Calculated minimum optical phonon frequency and Debye temperature for crystals of space group P2/m that contain tungsten

We calculated the minimum optical phonon frequency and Debye temperature of 8 crystals of space group P2/m that contain tungsten with MACE-MPA-0, using MACE. The results are listed below.

```
crystal,min. optical phonon at Γ (cm⁻¹),elastic Debye temperature (K)
NaW2S4,-187.24,273
Hf2TiWN4,-65.73,441
HfWTe2Se2,-46.79,160
AlAgPt2W12,23.23,304
Ta2W2CN,73.75,340
Nb5W,88.56,210
TaWMo2,136.77,377
TaW2Mo,139.35,359
```

Of all entries, TaW2Mo has the highest minimum optical phonon frequency (139.35 cm⁻¹) and NaW2S4 the lowest minimum optical phonon frequency (-187.24 cm⁻¹). The minimum optical phonon frequency does not follow the Debye temperature in any clear way here. The mean minimum optical phonon frequency is 116.62 cm⁻¹ among the 3 crystals that contain tantalum and -37.59 cm⁻¹ among the rest. The table lists imaginary phonon frequencies as negative numbers. Where one appears, the structure is not stable in this form.